## Summary of longitudinal speed of sound, formation energy, transverse speed of sound and Young's modulus across crystals of space group Imm2

You'll find 6 crystals of space group Imm2 listed below together with their longitudinal speed of sound, formation energy, transverse speed of sound and Young's modulus, each calculated with PET-MAD-S 1.6 using UPET.

| crystal | longitudinal speed of sound (km/s) | formation energy (eV/atom) | transverse speed of sound (km/s) | Young's modulus (GPa) |
|---|---|---|---|---|
| TiAg3 | 3.969 | 0.146 | 1.860 | 85 |
| Ga2InSb2As | 4.003 | −0.266 | 2.271 | 72 |
| Al2Ga3As3N2 | 5.918 | −0.442 | 3.425 | 144 |
| Ga3AsP2 | 5.407 | −0.490 | 3.175 | 113 |
| Al3Ga2P4N | 7.161 | −0.611 | 4.200 | 143 |
| TiNb3N4 | 8.508 | −1.500 | 5.354 | 503 |

The table suggests that the Young's modulus tends to be higher in crystals whose longitudinal speed of sound is higher, at least as a rule. Ga2InSb2As goes against this: its longitudinal speed of sound is higher than that of TiAg3 (4.003 km/s against 3.969 km/s), yet its Young's modulus is lower (72 GPa against 85 GPa). TiNb3N4 has the highest Young's modulus in the table, at 503 GPa, and Ga2InSb2As the lowest, at 72 GPa. Bear in mind that these calculations say nothing about whether every one of these crystals can be made. Some are known only as predictions.